## Films with (0001) faces: surface energy and work function

For this report, 9 films with (0001) faces were studied. Their surface energy and work function, as calculated with PBEsol in Quantum ESPRESSO 7.5, are shown in the table.

| crystal | crystal structure | film | surface energy (J/m²) | work function (eV) |
|---|---|---|---|---|
| InMo3Te3(0001) | P6_3/m | 6.8 Å | 0.918 | 4.33 |
| Ag3Au(0001) | P6_3/mmc | 9.4 Å | 0.986 | 4.62 |
| Zr3C2(0001) | R-3c | 10.7 Å | 1.174 | 4.37 |
| MoPb2(0001) | P6_222 | 10.1 Å | 0.797 | 4.18 |
| Cu(0001) | hcp | 8.2 Å | 1.642 | 4.93 |
| GaP(0001) | R-3m | 12.7 Å | 1.564 | 4.48 |
| VSi2(0001) | P6_422 | 4.2 Å | 2.350 | 4.41 |
| Co(0001) | P6_3/mmc | 6.0 Å | 2.558 | 5.15 |
| BaPb3(0001) | R-3m | 22.6 Å | 0.453 | 3.17 |

On the whole, the work function tends to be larger where the surface energy is higher. VSi2(0001) departs from this tendency: its surface energy is higher than that of Ag3Au(0001) (2.350 J/m² against 0.986 J/m²), yet its work function is smaller (4.41 eV against 4.62 eV). Among these crystals, the work function is largest for Co(0001) (5.15 eV) and smallest for BaPb3(0001) (3.17 eV).